# Computed maximum atomic spin moments for a set of crystals that contain selenium

Listed below are the maximum atomic spin moments of 13 crystals that contain selenium, as obtained from calculations at the LDA level with VASP. The crystal structures used in these calculations had previously been relaxed with PBEsol. The mean atomic mass requires no calculation of the kind reported here, since it is fixed by the chemical formula.

| crystal | structure | max. spin moment of an atom (μB) | mean atomic mass (u) |
|---|---|---|---|
| CaMnSeS | R3m | 4.2 | 51.51 |
| MnCdSeS | R3m | 4.2 | 69.59 |
| MnSe | R-3m | 4.0 | 66.95 |
| MnZnSeS | R3m | 4.0 | 57.84 |
| Cr4InAuSe8 | F-43m | 2.9 | 82.25 |
| FeCu2SnSe4 | I-42m | 2.9 | 77.19 |
| TiCrSe2 | P-3m1 | 2.8 | 64.45 |
| FeSe | R-3m | 2.6 | 67.41 |
| MnHgSeS | R3m | 2.4 | 91.64 |
| FeSeO4 | Cmcm | 1.6 | 33.14 |
| Fe2TeSe | Pmmn | 1.4 | 79.57 |
| Li4Fe3CoSe8 | R-3m | 1.0 | 55.37 |
| Sr2NiMoSe6 | Fm-3m | 0.6 | 80.37 |

The data do not indicate a systematic dependence of the mean atomic mass on the maximum atomic spin moment. In the sequence MnZnSeS 4.0 μB, MnCdSeS 4.2 μB, MnHgSeS 2.4 μB, only one element changes, descending one group of the periodic table, and the maximum atomic spin moment rises at some steps and falls at others.